The volume per atom and density of 13 crystals of three elements were computed with PET-OMat-S+D3(BJ) in UPET 0.3.1. The table collects the results. The mean atomic mass is not a calculated result. It follows from the formula.

| crystal | structure | mean atomic mass (u) | volume per atom (Å³) | density (g/cm³) |
|---|---|---|---|---|
| W2SeS3 | P-6m2 | 90.47 | 18.2 | 8.26 |
| Cd2SO | P3m1 | 68.22 | 20.7 | 5.48 |
| Sc3InN4 | P2/m | 38.21 | 11.6 | 5.47 |
| MgZnO2 | R-3m | 30.42 | 9.6 | 5.24 |
| Al7InN8 | Cmmm | 25.98 | 8.8 | 4.91 |
| Si3GeO8 | Immm | 23.74 | 8.3 | 4.74 |
| AlGaO3 | C2/m | 28.94 | 10.2 | 4.70 |
| Mg3ZnO4 | Pmmm | 25.29 | 9.5 | 4.42 |
| Li7BiO6 | R3 | 25.25 | 9.7 | 4.31 |
| MgSiO3 | Pnma | 20.08 | 8.2 | 4.06 |
| Si2GeN4 | Pm | 26.40 | 11.1 | 3.96 |
| ScHO2 | Pmn2_1 | 19.49 | 9.5 | 3.42 |
| Ca3PCl3 | Pm-3m | 36.79 | 25.6 | 2.39 |

The volume per atom ranges from 8.2 Å³ for MgSiO3 to 25.6 Å³ for Ca3PCl3. The mean atomic mass tends to be higher in crystals whose volume per atom is larger. Compare Li7BiO6 and Al7InN8. The volume per atom is 9.7 Å³ for Li7BiO6 and 8.8 Å³ for Al7InN8. The mean atomic mass of Li7BiO6, 25.25 u, is nevertheless lower than that of Al7InN8, 25.98 u.